**Computed density of states near the Fermi level and outward shift of the neighbours for point defects in crystals that contain silicon**

The table lists the density of states near the Fermi level and outward shift of the neighbours of 15 point defects in crystals that contain silicon, calculated with r2SCAN in VASP 6.6.1.

```
crystal    crystal structure                                       defect  DOS within 0.4 eV of the Fermi level (states/eV per atom)  mean outward shift of neighbours (Å)
TaSiC2                  P3m1                 Si vacancy, cell of 35 atoms                                                      0.313                                 0.400
Si3GeSnC3               P3m1   Si vacancy (next to 4 C), cell of 31 atoms                                                      0.157                                 0.235
MoSi3C4                 P3m1   Si vacancy (site 3 of 3), cell of 31 atoms                                                      0.256                                 0.182
FePdSi4                 R-3m          Pd-on-Fe antisite, cell of 24 atoms                                                      0.279                                 0.137
Ni3PtSi4                  R3          Si-on-Pt antisite, cell of 32 atoms                                                      0.326                                 0.022
Hf5Si2C3                R-3m                 Si vacancy, cell of 29 atoms                                                      0.307                                -0.022
LaNi2Si                 R-3m                 Si vacancy, cell of 31 atoms                                                      0.698                                -0.035
PdRuSi4                 R-3m                 Pd vacancy, cell of 23 atoms                                                      0.336                                -0.039
TiTaSi4                 F222  Si vacancy (14-fold site), cell of 35 atoms                                                      0.317                                -0.041
PdPtSi2               P2_1/m                 Pt vacancy, cell of 31 atoms                                                      0.250                                -0.096
TiIrSi2               Pmc2_1                 Ti vacancy, cell of 31 atoms                                                      0.497                                -0.106
NbSiC2                P6_3mc          Si-on-Nb antisite, cell of 32 atoms                                                      0.348                                -0.169
MoSiC2                 P-4m2                  C vacancy, cell of 31 atoms                                                      0.574                                -0.182
SnGeSiC               P6_3mc          Si-on-Sn antisite, cell of 32 atoms                                                      0.067                                -0.208
Si4GePb                 P3m1   Si vacancy (site 1 of 4), cell of 23 atoms                                                      0.232                                -0.220
```

Of the crystals listed, the Si vacancy in TaSiC2 has the largest outward shift of the neighbours, at 0.400 Å, and the Si vacancy in Si4GePb the smallest outward shift of the neighbours, at -0.220 Å. In this table, the density of states near the Fermi level and the outward shift of the neighbours show no clear connection. The density of states near the Fermi level hardly separates the Si vacancy in TaSiC2 from the Si vacancy in TiTaSi4, at 0.313 states/eV per atom and 0.317 states/eV per atom, while the outward shift of the neighbours does, at 0.400 Å and -0.041 Å.